The volume per atom, lattice parameter c and density of 6 crystals of space group R32 that contain carbon were computed with PET-MAD-S 1.6 in UPET. The table collects the results.

```
crystal,volume per atom (Å³),c (Å),density (g/cm³)
Ca2Si3C,17.67,10.4820,2.76
TaNb5C6,13.11,13.3847,7.57
TaNb2C3,11.65,8.5490,9.57
Ta2NbC3,11.62,8.5729,11.69
W2MoC3,10.48,8.5184,13.19
WMo2C3,10.44,8.4710,10.92
```

The lattice parameter c is largest for TaNb5C6 and smallest for WMo2C3. Crystals with a larger lattice parameter c mostly have a larger volume per atom as well. Compare TaNb5C6 and Ca2Si3C. The lattice parameter c is 13.3847 Å for TaNb5C6 and 10.4820 Å for Ca2Si3C. The volume per atom of TaNb5C6, 13.11 Å³, is nevertheless smaller than that of Ca2Si3C, 17.67 Å³.